For 8 films with (0001) faces, we calculated surface energy and mean nearest-neighbour distance with LDA as implemented in VASP 6.6.1, and the results are collected below.

```
crystal       crystal structure    film  surface energy (J/m²)  mean nearest-neighbour distance (Å)
Al2O3(0001)                R-3c  10.8 Å                   2.08                                1.797
MgSnO3(0001)                R-3  18.6 Å                   1.17                                2.002
Gd2O3(0001)               P-3m1  11.5 Å                   1.04                                2.281
Te(0001)                 P3_121  15.9 Å                   0.56                                2.843
GaInO3(0001)                R-3   9.3 Å                   1.38                                1.968
Ni(0001)                    hcp  16.1 Å                   2.41                                2.412
Sb(0001)                   R-3m  11.0 Å                   0.36                                2.909
Mg3Sn(0001)            P6_3/mmc   7.7 Å                   0.59                                3.093
```

Of all entries, Ni(0001) has the highest surface energy, at 2.41 J/m², and Sb(0001) the lowest, at 0.36 J/m². As a rule, crystals with a higher surface energy here have a smaller mean nearest-neighbour distance, though not every pair follows it. The tendency does not hold for Ni(0001) compared with MgSnO3(0001). Although the surface energy of Ni(0001) is higher, at 2.41 J/m² against 1.17 J/m², its mean nearest-neighbour distance of 2.412 Å is larger than the 2.002 Å of MgSnO3(0001).